# Crystals of space group R3m: elastic constant C33 and minimum optical phonon frequency

For 8 crystals of space group R3m, the elastic constant C33 and minimum optical phonon frequency were calculated with PET-OMat-S in UPET 0.3.1 and are given in the table.

| crystal | C33 (GPa) | min. optical phonon at Γ (cm⁻¹) |
|---|---|---|
| Ga3In4AsN6 | 95.8 | 18.43 |
| Zn3Cd5Se7S | 89.3 | 19.13 |
| Be3PbSe2S2 | 105.1 | 23.24 |
| BaSrHf2Pd4Bi4 | 70.9 | 25.84 |
| Al4CdAs4S | 128.2 | 40.84 |
| Nb3CN | 357.3 | 90.31 |
| WMoGe | 390.4 | 91.95 |
| HfTaVC2 | 413.4 | 104.73 |

On the whole, sorting by minimum optical phonon frequency also sorts by elastic constant C33, with some departures. BaSrHf2Pd4Bi4 and Ga3In4AsN6 do not fit. The minimum optical phonon frequency is higher for BaSrHf2Pd4Bi4 (25.84 cm⁻¹ against 18.43 cm⁻¹), while the elastic constant C33 of BaSrHf2Pd4Bi4 is lower (70.9 GPa against 95.8 GPa).